# Crystals of three elements: bulk modulus, shear modulus and band gap

This table holds the bulk modulus, shear modulus and band gap of 7 crystals of three elements. The numbers come from RPBE calculations run in GPAW.

```
crystal	structure	bulk modulus (GPa)	shear modulus (GPa)	band gap (eV)
SiGeSn2	P-4m2	46	31.3	0.00
Al2SbAs	P-4m2	54	33.3	0.75
Al2InAs3	P3m1	56	33.6	0.63
GaAlAs2	P-4m2	60	39.0	0.79
Ge4Te3S	Pm-3m	47	39.6	0.00
Al3As2P	P3m1	68	41.7	1.54
Ge4TeS3	Pm-3m	53	42.2	0.00
```

3 crystals in the table contain germanium. Their mean band gap is 0.00 eV. For the others, the mean is 0.93 eV. As a rule, a higher bulk modulus comes with a larger band gap. There may be exceptions. Take Al2InAs3 and Al2SbAs. The bulk modulus of Al2InAs3 is higher (56 GPa vs. 54 GPa), but its band gap is smaller (0.63 eV vs. 0.75 eV). This goes against the trend.